## Computed Debye temperature, shear modulus, bulk modulus and effective electron mass of crystals that contain tellurium

Listed here are 13 crystals that contain tellurium together with their Debye temperature, shear modulus, bulk modulus and effective electron mass. The calculations used PBEsol as implemented in Quantum ESPRESSO.

| crystal | structure | elastic Debye temperature (K) | shear modulus (GPa) | bulk modulus (GPa) | electron mass (mₑ) |
|---|---|---|---|---|---|
| K4Li4Te3S | I4mm | 228.4 | 13 | 20.8 | 0.268 |
| ZnCdTe2 | R3m | 186.3 | 18 | 45.4 | 0.068 |
| MgZn3Te4 | P-43m | 209.4 | 19 | 46.9 | 0.104 |
| ZnCd3Te4 | P-43m | 173.1 | 16 | 44.2 | 0.061 |
| Cs2HgTe2 | Pbam | 90.7 | 5 | 10.7 | 0.354 |
| Cd6Te5S | P31m | 164.0 | 14 | 44.8 | 0.063 |
| CsYTe2 | R-3m | 179.0 | 17 | 29.6 | 0.422 |
| SrPb3Te4 | Pm-3m | 180.0 | 23 | 42.7 | 0.123 |
| ZnCd2Te3 | I-4m2 | 176.8 | 16 | 45.0 | 0.062 |
| Zn3TeSeS | P3m1 | 270.2 | 28 | 61.7 | 0.099 |
| Mg2ZnHgTe3S | Pmm2 | 186.4 | 15 | 43.4 | 0.105 |
| LiSbTe2 | R-3m | 212.2 | 22 | 35.2 | 0.147 |
| ZnBeHgTe3 | P3m1 | 199.0 | 21 | 49.4 | 0.063 |

The bulk modulus is highest for Zn3TeSeS and lowest for Cs2HgTe2, at 61.7 GPa and 10.7 GPa respectively. On the whole, bulk modulus runs against effective electron mass: where the effective electron mass is larger, the bulk modulus tends to be lower. Compare Zn3TeSeS with ZnCd3Te4. Zn3TeSeS has the larger effective electron mass, 0.099 mₑ against 0.061 mₑ, and still its bulk modulus of 61.7 GPa is higher than the 44.2 GPa of ZnCd3Te4. The 7 crystals that contain zinc have a mean bulk modulus of 48.0 GPa, the others one of 30.6 GPa.